For 11 films that contain niobium I computed surface energy and mean nearest-neighbour distance at the MACE-MPA-0 level in MACE. The table gives the values.

| crystal | crystal structure | film | surface energy (J/m²) | mean nearest-neighbour distance (Å) |
|---|---|---|---|---|
| Nb2O5(010) | Pmmn | 13.0 Å | 0.69 | 1.8866 |
| TaNb3O8(100) | Cmmm | 6.9 Å | 0.86 | 1.9603 |
| NbCoPb(110) | half-Heusler | 10.6 Å | 1.51 | 2.5774 |
| Ti2NbCN2(010) | Imm2 | 4.3 Å | 1.76 | 2.1069 |
| HfNbC2(110) | P4/mmm | 9.1 Å | 1.83 | 2.2259 |
| Nb2CO(10-10) | R-3m | 5.5 Å | 1.95 | 2.0977 |
| Nb2Cr2CN(110) | P4mm | 6.4 Å | 2.06 | 2.0018 |
| TaNb3(110) | Fm-3m | 9.3 Å | 2.07 | 2.8416 |
| NbV(100) | Cmmm | 8.0 Å | 2.26 | 2.6170 |
| NbAlRu2(110) | Heusler | 8.7 Å | 2.35 | 2.6479 |
| Nb2WMo2(101) | I4/mmm | 6.3 Å | 2.90 | 2.6255 |

In most cases I see a larger mean nearest-neighbour distance go along with a higher surface energy. Nb2Cr2CN(110) and NbCoPb(110) are an exception. Nb2Cr2CN(110) has the higher surface energy (2.06 J/m² against 1.51 J/m²). Yet its mean nearest-neighbour distance is smaller, at 2.0018 Å against 2.5774 Å. Nb2Cr2CN(110) and TaNb3(110) have nearly the same surface energy (2.06 J/m² and 2.07 J/m²), but clearly different mean nearest-neighbour distances: 2.0018 Å and 2.8416 Å. I find the highest surface energy for Nb2WMo2(101) (2.90 J/m²) and the lowest for Nb2O5(010) (0.69 J/m²). Averaged over the 3 crystals that contain oxygen, the surface energy is 1.17 J/m², against 2.09 J/m² for the remaining ones.